In the table, calculated values of the lattice parameter c, density of states near the Fermi level and volume per atom are given for 7 crystals of the NiAs type that contain arsenic. The calculations were performed with SIESTA 5.4.2 at the LDA level.

| crystal | c (Å) | DOS within 0.2 eV of the Fermi level (states/eV per atom) | volume per atom (Å³) |
|---|---|---|---|
| NiAs | 4.90 | 0.561 | 13.62 |
| CoAs | 4.93 | 0.639 | 13.08 |
| IrAs | 5.45 | 0.541 | 16.19 |
| CrAs | 5.50 | 0.658 | 15.00 |
| TiAs | 6.07 | 0.801 | 16.92 |
| GaAs | 6.34 | 0.406 | 18.75 |
| NbAs | 6.91 | 0.508 | 17.24 |

Of all entries, GaAs has the largest volume per atom and CoAs the smallest, with 18.75 Å³ and 13.08 Å³ respectively. A tendency is observed for the lattice parameter c to be larger where the volume per atom is larger. A departure from this tendency is seen for NiAs and CoAs. Although the volume per atom of NiAs (13.62 Å³) is larger than that of CoAs (13.08 Å³), its lattice parameter c is smaller, at 4.90 Å against 4.93 Å.